The following table gives calculated density of states near the Fermi level, distance to the site's neighbours and change in volume per atom for 6 point defects in crystals that contain gallium. The calculations used PBEsol and were carried out with the unnamed plane-wave code.

```
crystal,crystal structure,defect,DOS within 0.4 eV of the Fermi level (states/eV per atom),mean distance to neighbours (Å),change in volume (%)
LaGa2PtIr,Cmme,"Zn-doped, cell of 30 atoms",0.5,2.512,0.040
Ta2GaC,P6_3/mmc,"Si-doped, cell of 32 atoms",0.4,2.338,3.078
Ga6Sb2As3P,Cm,16.7% S,0.3,2.669,-0.058
Ba2MgGa7,P-4m2,10% La,0.3,3.446,-0.946
ZnGaAu,P-62m,"Cu-doped, cell of 27 atoms",0.3,2.569,-1.874
Ga4In2Sb5As,Pm,10% Sn,0.1,2.712,-0.332
```

Within the table, the distance to the site's neighbours is largest for Ba2MgGa7 with 10% La, at 3.446 Å, and smallest for Si-doped Ta2GaC, at 2.338 Å. As a tendency, the density of states near the Fermi level is lower for crystals whose distance to the site's neighbours is larger. Zn-doped LaGa2PtIr and Si-doped Ta2GaC run against the tendency: with a distance to the site's neighbours of 2.512 Å against 2.338 Å, Zn-doped LaGa2PtIr has the larger distance to the site's neighbours, whereas its density of states near the Fermi level, 0.5 states/eV per atom against 0.4 states/eV per atom, is higher. Ga6Sb2As3P with 16.7% S and Ga4In2Sb5As with 10% Sn differ little in the distance to the site's neighbours, at 2.669 Å and 2.712 Å, but their density of states near the Fermi level, 0.3 states/eV per atom and 0.1 states/eV per atom, is distinctly different.